### Band gap, electron affinity and ionisation energy of films with (110) faces

The band gap, electron affinity and ionisation energy of 16 films with (110) faces were computed with HSE03 in VASP. The table collects the results. All structures were first relaxed with PBE.

```
crystal,crystal structure,film,band gap (eV),electron affinity (eV),ionisation energy (eV)
CsRbClF(110),P4mm,6.3 Å,5.54,1.08,6.613
Rb2KScH6(110),Fm-3m,13.0 Å,3.72,1.51,5.230
RbKIBr(110),P4/mmm,7.1 Å,4.83,1.59,6.421
MgO(110),rock salt,16.5 Å,3.23,2.37,5.596
Li3As(110),Fm-3m,19.5 Å,1.64,2.61,4.245
YScN2(110),P4/mmm,7.1 Å,0.95,2.65,3.594
AlN(110),zinc blende,7.8 Å,3.23,2.94,6.173
Mg4SnPb(110),–,"10 Å, Sn at the surface",0.25,3.45,3.701
BN(110),zinc blende,5.1 Å,3.73,3.53,7.259
ScInN2(110),P4/mmm,9.2 Å,0.61,3.58,4.193
InSb(110),zinc blende,4.7 Å,1.50,3.61,5.106
GePbSe2(110),P4/mmm,9.0 Å,0.86,3.88,4.734
GaSb(110),zinc blende,17.6 Å,0.85,3.89,4.743
Sb4Te3Se3(110),C2/m,14.0 Å,0.87,4.32,5.187
TiS2(110),Pca2_1,12.7 Å,1.24,4.61,5.851
ZnGeP2(110),I-42d,5.8 Å,0.74,5.02,5.762
```

In general, a larger band gap goes with a smaller electron affinity, with some exceptions. TiS2(110) and Mg4SnPb(110) go against this tendency. The band gap of TiS2(110) is larger (1.24 eV against 0.25 eV), yet its electron affinity is larger (4.61 eV against 3.45 eV). The band gap of Rb2KScH6(110) (3.72 eV) is close to that of BN(110) (3.73 eV). The electron affinity, however, is 1.51 eV for Rb2KScH6(110) and 3.53 eV for BN(110).